## Table of density, bulk modulus, Debye temperature and mean nearest-neighbour distance for crystals that contain magnesium

This table holds 13 crystals that contain magnesium. Its columns give the density, bulk modulus, Debye temperature and mean nearest-neighbour distance. All values came from PET-MAD-S 1.6 calculations in UPET 0.3.1.

| crystal | density (g/cm³) | bulk modulus (GPa) | elastic Debye temperature (K) | mean nearest-neighbour distance (Å) |
|---|---|---|---|---|
| MgHf3N4 (Pm-3m) | 11.323 | 243.5 | 575.5 | 2.243 |
| Mg2CdC3N6 (C2/m) | 3.344 | 96.0 | 494.3 | 1.483 |
| MgRu6As2P2 (Amm2) | 8.916 | 200.0 | 406.2 | 2.424 |
| Mg10Al3Cd (Cm) | 2.423 | 45.2 | 368.7 | 2.873 |
| Mg5Se2S3 (R3m) | 2.586 | 53.0 | 319.1 | 2.481 |
| MgSc4ZnSe8 (F-43m) | 4.393 | 61.9 | 287.8 | 2.565 |
| Mg3Zn6Cd3Se11S (P31m) | 4.747 | 53.4 | 240.2 | 2.485 |
| MgTe (P6_422) | 4.179 | 41.1 | 211.2 | 2.836 |
| Mg2ZnCdTe4 (Cm) | 4.684 | 38.4 | 188.2 | 2.726 |
| MgCd2HgSe4 (I-42m) | 5.596 | 47.4 | 183.2 | 2.610 |
| Mg2Hg2TeSe3 (Cm) | 5.718 | 43.3 | 174.1 | 2.637 |
| Mg2ZnCd2HgTe6 (C2) | 5.388 | 38.7 | 170.4 | 2.747 |
| MgHg4Se5 (I-4m2) | 6.977 | 46.2 | 150.0 | 2.651 |

Of all the crystals, MgHf3N4 reached the highest Debye temperature: 575.5 K. MgHg4Se5 had the lowest Debye temperature: 150.0 K. Debye temperature and bulk modulus tended to rise together. A higher Debye temperature usually came with a higher bulk modulus. An exception appeared with Mg2ZnCdTe4. Its Debye temperature of 188.2 K exceeded the 150.0 K of MgHg4Se5. Its bulk modulus of 38.4 GPa was nonetheless lower than that of MgHg4Se5, which was 46.2 GPa.